A table of density, formation energy and mean nearest-neighbour distance for crystals of space group Imma

For this exercise we took 17 crystals of space group Imma and calculated their density, formation energy and mean nearest-neighbour distance with PBE, using Quantum ESPRESSO. The results are in the table. Unlike the other columns, the mean atomic mass needed no calculation. We worked it out from the formula.

```
crystal,density (g/cm³),formation energy (eV/atom),mean atomic mass (u),mean nearest-neighbour distance (Å)
Li2NiP2O7,2.8,-2.032,20.5,1.64
Li2PdP2O7,3.1,-1.978,24.5,1.66
Li2PtP2O7,4.0,-1.946,31.9,1.66
Ge2SiN4,5.7,-0.273,32.8,1.91
AlInCdO4,6.0,-1.894,45.5,2.03
LaGaO3,7.0,-2.637,51.3,2.08
GaInCdO4,6.5,-1.515,51.6,2.08
La2HfTiO7,6.8,-3.432,56.0,2.10
LaYZr2O7,5.6,-3.492,47.5,2.15
Zr2CO,6.9,-1.786,52.6,2.29
BaPbO3,7.9,-1.687,78.5,2.31
Zr2CN,6.9,-1.392,52.1,2.32
BaYO3,5.3,-2.712,54.8,2.34
In2CO,7.7,0.077,64.4,2.36
ZnCdGeS4,4.3,-0.387,54.1,2.45
BaSrCl2F2,4.1,-3.268,55.6,2.77
YZnSn,6.7,-0.434,91.0,2.98
```

The largest mean nearest-neighbour distance in the table belonged to YZnSn, with 2.98 Å, and the smallest to Li2NiP2O7, with 1.64 Å. The mean nearest-neighbour distance and the mean atomic mass tended to move together. Crystals whose mean nearest-neighbour distance was larger mostly had a mean atomic mass that was higher. The trend did not hold for every pair. Zr2CN had the larger mean nearest-neighbour distance (2.32 Å against 2.10 Å), yet its mean atomic mass (52.1 u) was lower than that of La2HfTiO7 (56.0 u).